For 12 crystals that contain tungsten, formation energy, Poisson's ratio and mean nearest-neighbour distance as calculated with r2SCAN+rVV10 using the unnamed code.

```
crystal   structure  formation energy (eV/atom)  Poisson's ratio  mean nearest-neighbour distance (Å)
WMo2O9         Cmmm                     -2.0711            0.240                                 1.89
WPbO4        I4_1/a                     -2.1116            0.345                                 1.92
WSe3           Cmcm                      0.0143            0.222                                 2.38
WMoSe6         Amm2                     -0.0333            0.225                                 2.38
WMoS4         P-6m2                     -1.0317            0.216                                 2.40
WPbSe4       I4_1/a                     -0.2954            0.397                                 2.44
WMoSe2S2      P-6m2                     -0.8610            0.213                                 2.47
WMoSe2S2       P3m1                     -0.8455            0.213                                 2.47
WMoSe4        P-6m2                     -0.6852            0.211                                 2.53
W3MoSe8       P-6m2                     -0.6498            0.208                                 2.53
WTeSe        P6_3mc                     -0.3202            0.194                                 2.60
WMoTe4        P-6m2                     -0.1948            0.191                                 2.72
```

WPbSe4 has the highest Poisson's ratio (0.397), and WMoTe4 has the lowest Poisson's ratio (0.191). Poisson's ratio tends to fall as mean nearest-neighbour distance rises in this table. For WPbSe4 the mean nearest-neighbour distance is larger than for WSe3 (2.44 Å, 2.38 Å), but the Poisson's ratio is higher (0.397, 0.222). Mean Poisson's ratio: 0.215 for the 8 crystals that contain molybdenum, 0.289 for the rest. Similar mean nearest-neighbour distance, different Poisson's ratio: WPbSe4 has 2.44 Å and 0.397, WMoSe2S2 (P3m1) has 2.47 Å and 0.213.